Crystals that contain aluminium: density of states near the Fermi level and Fermi velocity

Below you'll find density of states near the Fermi level and Fermi velocity for 16 crystals that contain aluminium. These are calculated values. I used Elk 10.4.9 with WC. The structures were relaxed with PBE before these calculations. The mean atomic mass isn't a calculated result. It follows from the formula.

```
crystal,mean atomic mass (u),DOS within 0.2 eV of the Fermi level (states/eV per atom),mean Fermi velocity (×10⁵ m/s)
Mn3Al (Fm-3m),47.9,1.43,1.6
TaAl2Cu (I4/mmm),74.6,1.11,2.7
AlFe (CsCl type),41.4,1.11,3.1
AlFe3 (Fm-3m),48.6,0.90,2.5
AlRu (CsCl type),64.0,0.81,5.4
VAl (P4/mmm),39.0,0.72,3.6
NbAl (P4/mmm),59.9,0.55,5.1
TiAl3 (I4/mmm),32.2,0.45,4.5
AlCo (CsCl type),43.0,0.45,3.1
Al2NiRh (P4/mmm),53.9,0.44,4.5
AlNi (CsCl type),42.8,0.43,7.2
Al2SbP (R-3m),51.7,0.38,8.6
TaAl (P4/mmm),104.0,0.38,5.6
ZnAl (R-3m),46.2,0.31,14.4
Al2Au (antifluorite),83.6,0.31,10.9
AlRh (CsCl type),64.9,0.29,5.5
```

Crystals with a higher Fermi velocity mostly have a lower density of states near the Fermi level. It's a tendency, not a rule. AlRu and AlCo go against this. AlRu has the higher Fermi velocity of the two (5.4 ×10⁵ m/s against 3.1 ×10⁵ m/s), but its density of states near the Fermi level is higher: 0.81 states/eV per atom against 0.45 states/eV per atom. Al2SbP and AlRh are another exception. Al2SbP has the higher Fermi velocity, 8.6 ×10⁵ m/s against 5.5 ×10⁵ m/s. Still, its density of states near the Fermi level is higher, 0.38 states/eV per atom against 0.29 states/eV per atom. Of all these crystals, Mn3Al has the highest density of states near the Fermi level and AlRh the lowest. The values are 1.43 states/eV per atom and 0.29 states/eV per atom. Compare AlRu and AlRh. Their Fermi velocities are close, 5.4 ×10⁵ m/s and 5.5 ×10⁵ m/s. Their densities of states near the Fermi level, 0.81 states/eV per atom and 0.29 states/eV per atom, are clearly apart. In VAl 0.72 states/eV per atom, NbAl 0.55 states/eV per atom, TaAl 0.38 states/eV per atom, one element is replaced by the next one down its group. Each step lowers the density of states near the Fermi level.